For 12 crystals of two elements, the table gives elastic constant C11, bulk modulus, density and mean nearest-neighbour distance. The values come from AM05 calculations that I run in SIESTA.

| crystal | structure | C11 (GPa) | bulk modulus (GPa) | density (g/cm³) | mean nearest-neighbour distance (Å) |
|---|---|---|---|---|---|
| KCl | rock salt | 36.62 | 16.1 | 1.9 | 3.18 |
| NaPb3 | Cu3Au type | 42.34 | 32.6 | 9.1 | 3.46 |
| NaSn3 | Cu3Au type | 51.64 | 39.3 | 6.0 | 3.33 |
| LiCd | Fd-3m | 47.58 | 40.7 | 5.5 | 2.86 |
| Mg2Pb | antifluorite | 68.80 | 41.2 | 5.2 | 2.98 |
| PbSe | rock salt | 126.33 | 49.9 | 8.1 | 3.08 |
| YSb | rock salt | 167.19 | 67.5 | 6.1 | 3.06 |
| BaO | rock salt | 135.47 | 74.7 | 6.0 | 2.77 |
| CaPd2 | cubic Laves | 153.55 | 110.8 | 7.7 | 2.84 |
| PtSb | NiAs type | 161.44 | 134.8 | 12.6 | 2.75 |
| Ti2Ni | antifluorite | 178.33 | 137.4 | 5.4 | 2.49 |
| MoC | rock salt | 750.34 | 364.7 | 8.8 | 2.17 |

The elastic constant C11 ranges from 36.62 GPa for KCl up to 750.34 GPa for MoC. I see a tendency for the elastic constant C11 to be higher in crystals whose bulk modulus is higher. Against this tendency, CaPd2 has a higher bulk modulus than YSb (110.8 GPa against 67.5 GPa) and yet a lower elastic constant C11 (153.55 GPa against 167.19 GPa).